Table of mean nearest-neighbour distance, density of states near the Fermi level and energy above the bulk for sheets that contain selenium

For 16 sheets that contain selenium I ran PBE+D3(BJ) calculations in VASP to get the mean nearest-neighbour distance, density of states near the Fermi level and energy above the bulk. The values are in the table.

| crystal | form | mean nearest-neighbour distance (Å) | DOS within 0.2 eV of the Fermi level (states/eV per atom) | energy above the bulk (J/m²) |
|---|---|---|---|---|
| TiTaSe2S2 | single layer | 2.481 | 0.460 | 0.553 |
| SnTeSe | 2 layers | 2.827 | 0.314 | 0.461 |
| PtSeS | 5 layers | 2.448 | 0.165 | 0.749 |
| TaWSeS3 | 2 layers | 2.448 | 0.487 | 0.591 |
| NbW3Se4S4 | single layer | 2.461 | 0.427 | 0.649 |
| NbTeSe | single layer | 2.664 | 1.039 | 0.583 |
| NbSbSe4 | 2 layers | 2.602 | 0.195 | 0.448 |
| NiPtSe2 | 4 layers | 2.372 | 0.573 | 0.883 |
| ZrSnSe4 | 3 layers | 2.695 | 0.248 | 0.430 |
| ZrSnTe2Se2 | 2 layers | 2.780 | 0.269 | 0.390 |
| Pt2TeSe3 | 3 layers | 2.567 | 0.275 | 0.808 |
| TiSnSe4 | single layer | 2.600 | 0.209 | 0.417 |
| Ni2TeSe | 2 layers | 2.369 | 0.801 | 0.813 |
| Fe2TeSe | 2 layers | 2.434 | 0.675 | 0.585 |
| NbSnTe2Se2 | single layer | 2.687 | 0.364 | 0.482 |
| Al2In2Te3Se3 | single layer | 2.605 | 0.085 | 0.328 |

Crystals with a larger mean nearest-neighbour distance mostly have a lower energy above the bulk, though not in every case. I note SnTeSe as an exception. Against Al2In2Te3Se3, it has the larger mean nearest-neighbour distance (2.827 Å against 2.605 Å), while its energy above the bulk is higher (0.461 J/m² against 0.328 J/m²). There is one more case of this kind. Although the mean nearest-neighbour distance of Pt2TeSe3 (2.567 Å) is larger than that of Fe2TeSe (2.434 Å), the energy above the bulk of Pt2TeSe3 is higher, 0.808 J/m² compared with 0.585 J/m² for Fe2TeSe. NiPtSe2 has the highest energy above the bulk in the table (0.883 J/m²), and Al2In2Te3Se3 has the lowest energy above the bulk (0.328 J/m²).